Computed ionisation energy, minimum direct gap and electron affinity of films with (0001) faces

The table lists the ionisation energy, minimum direct gap and electron affinity of 12 films with (0001) faces, which we calculate with HSE06@PBE in GPAW. The structures come from a prior relaxation with r2SCAN.

```
crystal        crystal structure                              film  ionisation energy (eV)  minimum direct gap (eV)  electron affinity (eV)
SiO2(0001)                P3_221                             5.5 Å                    9.62                    5.615                     4.1
GeO2(0001)                P3_221                             7.6 Å                    9.58                    4.679                     5.0
SnO2(0001)                P3_221                            12.5 Å                    8.63                    3.226                     5.4
Ga2O3(0001)                 R-3c                             9.0 Å                    7.98                    4.635                     3.4
LuOF(0001)                  R-3m                            18.6 Å                    7.86                    6.603                     1.7
LaOF(0001)                  R-3m                             6.7 Å                    6.70                    6.197                     0.9
MgSiO3(0001)                 R-3                            18.3 Å                    6.29                    5.548                     0.9
Si3As3N(0001)             P6_3/m                             5.7 Å                    5.74                    1.672                     4.1
LuInO3(0001)                 R-3                             9.8 Å                    5.12                    3.797                     1.4
SiGe(0001)                 P-6m2                   6.4 Å, H-capped                    4.89                    1.886                     3.2
Si2Ge2H(0001)                  –  13 Å, H-capped, H at the surface                    4.65                    1.436                     3.4
Na3Sb(0001)             P6_3/mmc                             4.8 Å                    3.10                    1.097                     2.0
```

The table shows a tendency for the minimum direct gap to increase with the ionisation energy. SnO2(0001) departs from this tendency. Its ionisation energy is higher than that of MgSiO3(0001) (8.63 eV against 6.29 eV), but its minimum direct gap is smaller (3.226 eV against 5.548 eV). GeO2(0001) and LuOF(0001) also depart from the tendency. GeO2(0001) has the higher ionisation energy of the two, at 9.58 eV against 7.86 eV, yet its minimum direct gap of 4.679 eV is smaller than the 6.603 eV of LuOF(0001).